## Films that contain sodium: ionisation energy and band gap

The table lists the ionisation energy and band gap of 11 films that contain sodium, which we calculate with HSEsol in VASP 6.6.1. The crystal structures stem from an earlier PBE relaxation.

| crystal | crystal structure | film | ionisation energy (eV) | band gap (eV) |
|---|---|---|---|---|
| CsNaF2(11-20) | R-3m | 7.6 Å | 7.1 | 6.26 |
| NaYbS2(11-20) | R-3m | 3.9 Å | 6.5 | 4.01 |
| NaLaO2(110) | I4_1/amd | 10.2 Å | 4.5 | 3.07 |
| NaCrSe2(11-20) | R-3m | 7.6 Å | 5.1 | 0.99 |
| Na4MgTe2Cl2(100) | I4/mmm | 8.8 Å | 4.8 | 1.91 |
| NaAgO(110) | half-Heusler | 8.1 Å | 4.2 | 1.05 |
| NaAuTe(11-20) | P6_3/mmc | 7.1 Å | 5.7 | 2.24 |
| Na2ZnHgSb2(100) | – | 9 Å, Hg at the surface | 3.7 | 0.23 |
| Na2MgZnSb2(100) | – | 9 Å, Mg at the surface | 3.9 | 0.87 |
| Na2ZnSnSb2(100) | – | 9 Å, Sn at the surface | 4.1 | 0.77 |
| NaCuO2(010) | C2/m | 8.3 Å | 4.9 | 1.44 |

The table places CsNaF2(11-20) at the top in band gap, with 6.26 eV, and Na2ZnHgSb2(100) at the bottom, with 0.23 eV. Where the ionisation energy is higher, the band gap is usually larger too.

One exception involves NaCrSe2(11-20) and NaLaO2(110). The ionisation energy of NaCrSe2(11-20) is higher (5.1 eV against 4.5 eV), but its band gap is smaller (0.99 eV against 3.07 eV). The 3 crystals that contain antimony have a mean band gap of 0.62 eV, the others one of 2.62 eV.